Calculated elastic constant C12, elastic constant C44 and mean nearest-neighbour distance for 8 crystals of the Cu3Au type. Method optB88-vdW, program VASP.

| crystal | C12 (GPa) | C44 (GPa) | mean nearest-neighbour distance (Å) |
|---|---|---|---|
| Co3W | 205.42 | 186.76 | 2.5377 |
| FeIr3 | 193.19 | 187.11 | 2.7105 |
| CuAu3 | 131.71 | 35.18 | 2.8623 |
| AgAu3 | 123.34 | 32.13 | 2.9325 |
| YAl3 | 34.15 | 54.85 | 3.0171 |
| YGa3 | 43.36 | 35.35 | 3.0243 |
| YIn3 | 40.47 | 25.31 | 3.2823 |
| YSn3 | 53.12 | 25.57 | 3.3398 |

In most rows a larger mean nearest-neighbour distance goes with a lower elastic constant C12. Counterexample: mean nearest-neighbour distance of YSn3 is larger than that of YAl3 (3.3398 Å, 3.0171 Å), yet the elastic constant C12 of YSn3 is higher (53.12 GPa, 34.15 GPa).